Table of maximum zone-centre phonon frequency without LO shift and mean nearest-neighbour distance for crystals of space group P4mm

Below are PBEsol values of maximum zone-centre phonon frequency without LO shift and mean nearest-neighbour distance for 8 crystals of space group P4mm, all calculated with CP2K 2026.2.

| crystal | max. phonon at Γ, no LO shift (cm⁻¹) | mean nearest-neighbour distance (Å) |
|---|---|---|
| WMoO6 | 1013 | 1.813 |
| BaTiO3 | 545 | 2.092 |
| KNbO3 | 596 | 2.103 |
| CsNbO3 | 855 | 2.117 |
| ZrHfPb2O6 | 734 | 2.155 |
| BaPd2SbP | 282 | 2.689 |
| BaPd2GeP | 257 | 2.707 |
| CsKIBr | 93 | 3.420 |

CsKIBr has the largest mean nearest-neighbour distance (3.420 Å) and WMoO6 the smallest mean nearest-neighbour distance (1.813 Å). Across the table, a larger mean nearest-neighbour distance generally occurs with a lower maximum zone-centre phonon frequency without LO shift. Exceptions exist. One is CsNbO3, whose mean nearest-neighbour distance of 2.117 Å is larger than the 2.092 Å of BaTiO3, while its maximum zone-centre phonon frequency without LO shift of 855 cm⁻¹ is higher than the 545 cm⁻¹ of BaTiO3.